The work function and density of states near the Fermi level of 7 films with (100) faces were computed at the PBEsol level with GPAW. The table below collects the results. All structures used here had been relaxed beforehand with PBE.

| crystal | crystal structure | film | work function (eV) | DOS within 0.2 eV of the Fermi level (states/eV per atom) |
|---|---|---|---|---|
| ZrTiCoSi2(100) | I-4m2 | 7.6 Å | 4.1 | 0.76 |
| InBi(100) | – | 7 Å, Bi at the surface | 4.1 | 0.61 |
| HfWTe8(100) | P422 | 19.8 Å | 4.9 | 0.53 |
| NiGe(100) | Pnma | 10.8 Å | 4.7 | 0.46 |
| NiPdGe2(100) | Pmn2_1 | 5.3 Å | 4.5 | 0.46 |
| In5Bi3Sb2(100) | – | 12 Å, Sb at the surface | 4.3 | 0.44 |
| LaPt2SiGe(100) | P4/nmm | 8.7 Å | 4.1 | 0.38 |

The calculated density of states near the Fermi level was highest for ZrTiCoSi2(100) (0.76 states/eV per atom) and lowest for LaPt2SiGe(100) (0.38 states/eV per atom). Comparing density of states near the Fermi level with work function for these crystals gave no clear tendency in either direction. The 3 crystals that contain germanium had a mean density of states near the Fermi level of 0.43 states/eV per atom, the others one of 0.58 states/eV per atom.